# Table of densities of states near the Fermi level for crystals of space group Pmm2

This table gives the densities of states near the Fermi level of 10 crystals of space group Pmm2 as calculated with PBEsol in SIESTA 5.4.2. Structural relaxation was not part of these runs. It had been done before, with r2SCAN. The column of mean atomic mass comes from the formula, not from the calculations.

| crystal | DOS within 0.2 eV of the Fermi level (states/eV per atom) | mean atomic mass (u) |
|---|---|---|
| Ta2NbVN4 | 0.087 | 70 |
| Zr2HfSiN4 | 0.224 | 56 |
| Zr2HfMoN4 | 0.373 | 64 |
| HfTi2TaN4 | 0.424 | 64 |
| Ta2NbRuN4 | 0.427 | 76 |
| TiTa2WSi4 | 0.436 | 88 |
| Ta2WMoP4 | 0.440 | 96 |
| Ta2WSi4Ge | 0.478 | 91 |
| ZrWSiGe | 0.502 | 94 |
| LuYZrTa | 1.065 | 134 |

Of all crystals in the table, LuYZrTa has the highest density of states near the Fermi level, at 1.065 states/eV per atom, and Ta2NbVN4 the lowest, at 0.087 states/eV per atom. The mean atomic mass and the density of states near the Fermi level move mostly in the same direction: a higher mean atomic mass usually goes with a higher density of states near the Fermi level. Compare Ta2NbVN4 with Zr2HfMoN4: although Ta2NbVN4 has the higher mean atomic mass, 70 u as opposed to 64 u, its density of states near the Fermi level (0.087 states/eV per atom) is lower than that of Zr2HfMoN4 (0.373 states/eV per atom).